The table lists the band gap and effective hole mass of 6 crystals of three elements, calculated with AM05 in SIESTA. The structures had been relaxed beforehand with PBE+D3(BJ). Mean atomic mass is set by the formula alone and is not a calculated quantity.

```
crystal         mean atomic mass (u)  band gap (eV)  hole mass (mₑ)
Bi3SbI12 (R3)                    142          2.203            1.72
BiSb3I12 (R3)                    131          2.084            1.53
ZrPI (P3m1)                       83          1.371            0.96
GaInS2 (P-6m2)                    62          0.984            0.34
WMoTe4 (Cm)                      132          0.708            1.31
ZnSn5O6 (P4mm)                    63          0.479            1.31
```

Crystals with a larger effective hole mass tend to have a higher mean atomic mass as well. Despite an effective hole mass of 1.53 mₑ, larger than the 1.31 mₑ of WMoTe4, BiSb3I12 has a mean atomic mass of 131 u, which is lower than the 132 u of WMoTe4. The 3 crystals that contain iodine have a mean effective hole mass of 1.40 mₑ, the others 0.99 mₑ. The largest effective hole mass in the table belongs to Bi3SbI12 (1.72 mₑ), the smallest to GaInS2 (0.34 mₑ).